The table lists the calculated elastic constant C11 and basal-plane thermal expansion coefficient at 300 K of 9 crystals that contain sulfur. All values were obtained with PBEsol in VASP.

| crystal | structure | C11 (GPa) | basal-plane thermal expansion coefficient at 300 K (×10⁻⁶/K) |
|---|---|---|---|
| PdS | P4_2/mmc | 156 | 2.3 |
| RbBiS2 | R-3m | 76 | 18.7 |
| CdZnS2 | P3m1 | 96 | 6.4 |
| RbLiS | P4/nmm | 54 | 28.7 |
| ZnHgS2 | P3m1 | 91 | 5.4 |
| CsLuS2 | R-3m | 88 | 13.5 |
| HfGeS | P4/nmm | 245 | 10.0 |
| NaScS2 | R-3m | 122 | 13.2 |
| Mg2SnS3 | P-3m1 | 117 | 13.0 |

The highest elastic constant C11 in the table is found for HfGeS, at 245 GPa, and the lowest for RbLiS, at 54 GPa. In general, a higher elastic constant C11 is accompanied by a smaller basal-plane thermal expansion coefficient at 300 K. An exception to this trend is NaScS2: its elastic constant C11 is higher than that of ZnHgS2 (122 GPa vs 91 GPa), yet its basal-plane thermal expansion coefficient at 300 K is larger (13.2 ×10⁻⁶/K vs 5.4 ×10⁻⁶/K).